### Calculated Young's modulus, bulk modulus, mean nearest-neighbour distance and elastic constant C11 of crystals of two elements

This table gives calculated Young's modulus, bulk modulus, mean nearest-neighbour distance and elastic constant C11 for 8 crystals of two elements. The method is vdW-DF3-opt2, and the calculations were done in Quantum ESPRESSO.

| crystal | structure | Young's modulus (GPa) | bulk modulus (GPa) | mean nearest-neighbour distance (Å) | C11 (GPa) |
|---|---|---|---|---|---|
| ZrN | rock salt | 385 | 261 | 2.2878 | 563.5 |
| MgB2 | P6/mmm | 291 | 150 | 2.0106 | 434.1 |
| Si5Sn | I-4m2 | 125 | 78 | 2.4154 | 153.0 |
| CdSe | zinc blende | 38 | 49 | 2.6611 | 59.0 |
| HgSe | zinc blende | 33 | 47 | 2.6883 | 54.8 |
| CuO | rock salt | 104 | 198 | 2.1027 | 231.0 |
| ZnO | rock salt | 181 | 180 | 2.1463 | 246.6 |
| Zr3C2 | P-3m1 | 163 | 148 | 2.2793 | 320.0 |

The Young's modulus ranges from 33 GPa for HgSe to 385 GPa for ZrN. In most pairs of crystals, the one with the higher elastic constant C11 also has the higher Young's modulus. CuO and Si5Sn go against this. Although CuO has the higher elastic constant C11 of the two (231.0 GPa and 153.0 GPa), its Young's modulus of 104 GPa is lower than the 125 GPa of Si5Sn.